Listed here are 18 crystals of three elements together with their elastic constant C33 and elastic constant C44, each obtained from an r2SCAN+D4 calculation in the unnamed plane-wave code.

| crystal | structure | C33 (GPa) | C44 (GPa) |
|---|---|---|---|
| Bi2Te2Se | R-3m | 29 | 14.8 |
| InCuO2 | P6_3/mmc | 358 | 18.0 |
| GaAlAs2 | R3m | 156 | 41.0 |
| In2SeS | P-3m1 | 31 | 8.6 |
| AlGaS3 | R3c | 187 | 38.1 |
| Ag3SI | R3 | 65 | 9.1 |
| NaInS2 | R-3m | 81 | 30.8 |
| CaMg2Sb2 | P-3m1 | 77 | 31.7 |
| H4NF | P6_3mc | 38 | 4.2 |
| Bi2Te2S | R-3m | 29 | 13.3 |
| LuGaO3 | R-3 | 284 | 76.7 |
| CaMg2Bi2 | P-3m1 | 70 | 28.0 |
| GaAlSb2 | R3m | 114 | 29.9 |
| In3AsP2 | I-4m2 | 94 | 43.3 |
| ZnCdO2 | P3m1 | 208 | 16.6 |
| CaMg2N2 | P-3m1 | 190 | 98.2 |
| K3SI | R3 | 16 | 8.3 |
| CsSe2O6 | Fd-3m | 259 | 100.8 |

As a rule, though with exceptions, a crystal whose elastic constant C44 is higher also has a higher elastic constant C33. Among the crystals that break the pattern are In3AsP2 and InCuO2, where a higher elastic constant C44 for In3AsP2 (43.3 GPa against 18.0 GPa) goes with a lower elastic constant C33 (94 GPa against 358 GPa). A similar exception holds for CaMg2Sb2 compared with ZnCdO2: with 31.7 GPa against 16.6 GPa, CaMg2Sb2 has the higher elastic constant C44, but its elastic constant C33 is lower, at 77 GPa as opposed to 208 GPa for ZnCdO2. Of the crystals in the table, InCuO2 has the highest elastic constant C33, at 358 GPa, and K3SI has the lowest, at 16 GPa. The 4 crystals that contain oxygen have a mean elastic constant C33 of 277 GPa, while the remaining ones average 84 GPa.